# Computed data for films that contain aluminium: work function and density of states near the Fermi level

We calculated the work function and density of states near the Fermi level of 10 films that contain aluminium with PBEsol in SIESTA. The table collects the results. The structures had been relaxed with PBE before these calculations.

```
crystal           crystal structure                     film  work function (eV)  DOS within 0.2 eV of the Fermi level (states/eV per atom)
Zr2AlN(10-10)              P6_3/mmc                    8.5 Å                3.39                                                        0.7
Al2Cu(10-10)              CdI2 type                   12.5 Å                4.04                                                        0.3
TiAlCu2(110)                   P4mm                    4.1 Å                4.10                                                        0.8
Al2CuAg(11-20)                  R3m                    5.8 Å                4.11                                                        0.4
Al3Ga(100)                   P2_1/m                   19.9 Å                4.11                                                        0.4
Mn2ZnAl(110)                 P4/mmm                    7.7 Å                4.18                                                        0.9
AlW2N(10-10)               P6_3/mmc                    9.8 Å                4.31                                                        0.5
Al2NiPt(100)                 Pmn2_1                    6.2 Å                4.61                                                        0.4
AlCo2Ni2Pt(001)                   –  13 Å, Al at the surface                4.63                                                        1.2
Al6CoNi3Ru2(010)               Cmmm                   12.5 Å                4.80                                                        0.4
```

The data show no clear connection between the work function and the density of states near the Fermi level. The 3 crystals that contain nickel have a mean work function of 4.68 eV, the others one of 4.03 eV.